Below, 8 crystals of space group C222 are listed together with their minimum optical phonon frequency, lattice parameter c and minimum direct gap, which were obtained from r2SCAN calculations in the unnamed plane-wave code. Unlike the other columns, the mean atomic mass follows directly from the formula.

\begin{tabular}{lrrrr}
\hline
crystal & min. optical phonon at Γ (cm⁻¹) & c (Å) & mean atomic mass (u) & minimum direct gap (eV) \\
\hline
Ga2InN3 & 125.2 & 4.6772 & 49.4 & 1.08 \\
Al5InSb6 & 53.9 & 6.2379 & 81.7 & 1.47 \\
Ga2InP3 & 77.9 & 5.6158 & 57.9 & 1.58 \\
Al5InAs6 & 73.1 & 5.7464 & 58.3 & 1.86 \\
AlGa5P6 & 103.5 & 5.4567 & 46.8 & 1.92 \\
Al5InP6 & 95.4 & 5.5465 & 36.3 & 1.98 \\
Zr2HfTiO8 & 96.1 & 5.5814 & 44.7 & 3.45 \\
Zr3HfO8 & 116.4 & 5.6682 & 48.3 & 4.62 \\
\hline
\end{tabular}

The smallest minimum direct gap was calculated for Ga2InN3 and the largest for Zr3HfO8, with values of 1.08 eV and 4.62 eV respectively. A tendency is seen for the minimum direct gap to fall as the mean atomic mass rises: a higher mean atomic mass mostly goes with a smaller minimum direct gap. One exception is given by Al5InAs6, whose mean atomic mass (58.3 u) is higher than that of Ga2InN3 (49.4 u) while its minimum direct gap (1.86 eV) is larger than that of Ga2InN3 (1.08 eV). The minimum direct gap is seen to fall at every step of the series Al5InP6 1.98 eV, Al5InAs6 1.86 eV, Al5InSb6 1.47 eV, in which a single element is replaced by the next one down its group. Among the crystals, 5 contain indium. Their mean minimum direct gap is 1.59 eV, against 3.33 eV for the remainder.